## Crystals of space group P3m1, lattice parameter a, formation energy, density and net spin moment per atom

The table holds the lattice parameter a, formation energy, density and net spin moment per atom of 7 crystals of space group P3m1. All values are my own calculations with PBE+D3(BJ), run in GPAW 26.7.0.

| crystal | a (Å) | formation energy (eV/atom) | density (g/cm³) | net moment per atom (μB) |
|---|---|---|---|---|
| NbVW2S8 | 3.19 | -1.0159 | 6.08 | 0.08 |
| NbReMo2S8 | 3.20 | -0.9045 | 5.77 | 0.03 |
| Ti2VTe3Se3 | 3.53 | -0.7695 | 6.29 | 0.11 |
| VSn2Se3S3 | 3.62 | -0.5179 | 5.22 | 0.12 |
| V2Pt3Se9S | 3.65 | -0.4631 | 7.99 | 0.17 |
| Re2W2TeSe7 | 3.32 | -0.2517 | 9.73 | 0.07 |
| VSnTe4 | 3.94 | -0.1398 | 6.85 | 0.25 |

VSnTe4 has the largest lattice parameter a in the table, 3.94 Å, and NbVW2S8 the smallest, 3.19 Å. Crystals with a larger net spin moment per atom mostly have a larger lattice parameter a as well, though not without exceptions. NbVW2S8 does not fit this: its net spin moment per atom is larger than that of NbReMo2S8 (0.08 μB against 0.03 μB), yet its lattice parameter a is smaller (3.19 Å against 3.20 Å).